Lattice parameter a, band gap and formation energy: results for crystals of space group P4/nmm that contain oxygen

Here are the calculated lattice parameter a, band gap and formation energy of 7 crystals of space group P4/nmm that contain oxygen. Method: PBE+D3(BJ), run in Quantum ESPRESSO.

| crystal | a (Å) | band gap (eV) | formation energy (eV/atom) |
|---|---|---|---|
| P2Se2O | 3.531 | 0.000 | −0.11 |
| As2Se2O | 3.694 | 0.000 | −0.28 |
| CuSnO2 | 3.824 | 0.000 | −0.84 |
| MgSnO2 | 3.880 | 1.514 | −1.86 |
| BiClO | 3.906 | 2.661 | −1.39 |
| BiIO | 4.007 | 1.591 | −1.18 |
| CdSnO2 | 4.038 | 1.016 | −1.03 |

The largest lattice parameter a is found for CdSnO2 (4.038 Å), the smallest lattice parameter a for P2Se2O (3.531 Å). In most cases, the crystal with the larger lattice parameter a also has the larger band gap. CdSnO2 is an exception. Its lattice parameter a is larger than that of BiClO (4.038 Å against 3.906 Å), but its band gap is smaller (1.016 eV against 2.661 eV).